## Computed values of formation energy and effective hole mass for crystals that contain germanium

This table holds calculated formation energy and effective hole mass for 13 crystals that contain germanium. I ran the calculations in VASP at the PBE level.

| crystal | structure | formation energy (eV/atom) | hole mass (mₑ) |
|---|---|---|---|
| Zr6SiGeO16 | C2 | -3.13 | 2.14 |
| Zr2TiGeO8 | P-4m2 | -2.70 | 1.24 |
| Zr2SiGeO8 | Cmmm | -2.64 | 1.79 |
| ZrGeO4 | P2_12_12 | -2.43 | 1.73 |
| Si2GeSnO8 | P3 | -2.11 | 2.61 |
| SiGeSn2O8 | P3 | -1.73 | 3.46 |
| ZrGe2O6 | Immm | -1.71 | 1.64 |
| GeSn3O8 | P2/m | -1.60 | 1.52 |
| HfPtGe | half-Heusler | -0.97 | 0.30 |
| Ge2N2O | Cmc2_1 | -0.54 | 1.52 |
| SiGeSn2N4 | Pma2 | -0.16 | 0.69 |
| Si7Ge5 | P3m1 | 0.02 | 0.15 |
| Ge5SnN8 | F-43m | 0.12 | 0.97 |

The effective hole mass of SiGeSn2O8, 3.46 mₑ, is the largest in the table, and that of Si7Ge5, 0.15 mₑ, is the smallest. Where the effective hole mass is larger, the formation energy tends to be lower. The tendency does not hold for SiGeSn2O8 and Zr2TiGeO8. The effective hole mass of SiGeSn2O8 is larger (3.46 mₑ against 1.24 mₑ), but its formation energy (-1.73 eV/atom) is higher than that of Zr2TiGeO8 (-2.70 eV/atom). Si2GeSnO8 and Zr2SiGeO8 also go against the tendency: Si2GeSnO8 has the larger effective hole mass (2.61 mₑ against 1.79 mₑ), yet its formation energy is higher than that of Zr2SiGeO8 (-2.11 eV/atom against -2.64 eV/atom). Averaged over the 9 crystals that contain oxygen, the effective hole mass is 1.96 mₑ. For the rest it is 0.53 mₑ.